Calculations with SCAN in VASP 6.6.1 gave the formation energy and effective hole mass of the 12 crystals that contain oxygen shown below. The mean atomic mass follows directly from each formula and is not a calculated quantity.

```json
[
  {"crystal": "K2IBrO6 (R3m)", "formation energy (eV/atom)": -0.96, "mean atomic mass (u)": 38.10, "hole mass (mₑ)": 0.976},
  {"crystal": "LuSc2AlO6 (P-6m2)", "formation energy (eV/atom)": -3.62, "mean atomic mass (u)": 38.79, "hole mass (mₑ)": 1.194},
  {"crystal": "HfSi2SnO8 (Cmmm)", "formation energy (eV/atom)": -2.77, "mean atomic mass (u)": 40.11, "hole mass (mₑ)": 1.518},
  {"crystal": "MgZn2CdO4 (Pm)", "formation energy (eV/atom)": -1.81, "mean atomic mass (u)": 41.43, "hole mass (mₑ)": 0.641},
  {"crystal": "ZrHf2TiO8 (I-4)", "formation energy (eV/atom)": -3.74, "mean atomic mass (u)": 52.01, "hole mass (mₑ)": 1.625},
  {"crystal": "AlBiO3 (I4/mcm)", "formation energy (eV/atom)": -2.27, "mean atomic mass (u)": 56.79, "hole mass (mₑ)": 1.538},
  {"crystal": "VAuO3 (R-3)", "formation energy (eV/atom)": -1.54, "mean atomic mass (u)": 59.18, "hole mass (mₑ)": 1.614},
  {"crystal": "Pb2SeSO6 (Pm)", "formation energy (eV/atom)": -1.34, "mean atomic mass (u)": 62.14, "hole mass (mₑ)": 1.909},
  {"crystal": "Sr2TaBiO6 (C2/m)", "formation energy (eV/atom)": -2.78, "mean atomic mass (u)": 66.12, "hole mass (mₑ)": 0.473},
  {"crystal": "HfO2 (Pca2_1)", "formation energy (eV/atom)": -3.90, "mean atomic mass (u)": 70.16, "hole mass (mₑ)": 1.895},
  {"crystal": "Ta2PbBi2O9 (I4/mmm)", "formation energy (eV/atom)": -2.23, "mean atomic mass (u)": 80.79, "hole mass (mₑ)": 0.827},
  {"crystal": "TaPb2BiO6 (C2/m)", "formation energy (eV/atom)": -1.90, "mean atomic mass (u)": 90.03, "hole mass (mₑ)": 0.470}
]
```

Sorting by formation energy gives no consistent order in effective hole mass. The 3 crystals that contain tantalum have a mean effective hole mass of 0.590 mₑ, against 1.434 mₑ for the others.